What this table holds is the maximum gap near the Fermi level, distance to the site's neighbours, substitution energy and change in volume per atom of 14 carbon-doped crystals. None of it is measured: every value comes from r2SCAN calculations run in the unnamed code.

```
crystal      crystal structure                     defect  max. gap near the Fermi level (eV)  mean distance to neighbours (Å)  substitution energy (eV)  change in volume (%)
SnS2                     Fd-3m  C-doped, cell of 24 atoms                                 0.6                           2.2327                      5.32                -0.448
Ga3AlN4                   P3m1  C-doped, cell of 32 atoms                                 2.4                           1.9579                      3.60                 0.702
Al2InN3                     Cm  C-doped, cell of 36 atoms                                 0.9                           2.0164                      4.24                 0.753
Ga5InN6                   P3m1  C-doped, cell of 36 atoms                                 1.3                           1.9681                      3.50                 0.534
Y2ScAlN4                  R-3m  C-doped, cell of 32 atoms                                 0.3                           2.3331                      3.59                 0.934
Ga3In4AsP6                  Cm  C-doped, cell of 28 atoms                                 1.0                           2.1366                      3.33                -3.396
ScN                   P6_3/mmc  C-doped, cell of 32 atoms                                 0.6                           2.2146                      4.43                 0.818
Si2GeN4                   Imma  C-doped, cell of 28 atoms                                 1.0                           1.9430                      3.83                 1.209
Sc4InN5                   C2/m  C-doped, cell of 30 atoms                                 0.8                           2.2858                      4.15                 0.824
Al4Ga4As3P5                 Cm  C-doped, cell of 32 atoms                                 1.5                           2.0341                      2.79                -3.131
Sc3Ga2InN6                  Cm  C-doped, cell of 24 atoms                                 1.4                           2.2393                      3.98                 1.073
Ge3N4                     P31c  C-doped, cell of 28 atoms                                 1.2                           1.8954                      2.67                 1.109
ScInN2                  Pmn2_1  C-doped, cell of 32 atoms                                 1.0                           2.2018                      4.11                 0.852
GaInN2                      Cm  C-doped, cell of 36 atoms                                 0.4                           2.0915                      3.17                 0.578
```

If you try to line up the changes in volume per atom against the substitution energies, no clear pattern comes out for these crystals. If you split the table, the 11 crystals that contain nitrogen come to a mean change in volume per atom of 0.853 %, and the rest to -2.325 %.

The defects here are neutral, and their energies are for atoms exchanged with the pure elements.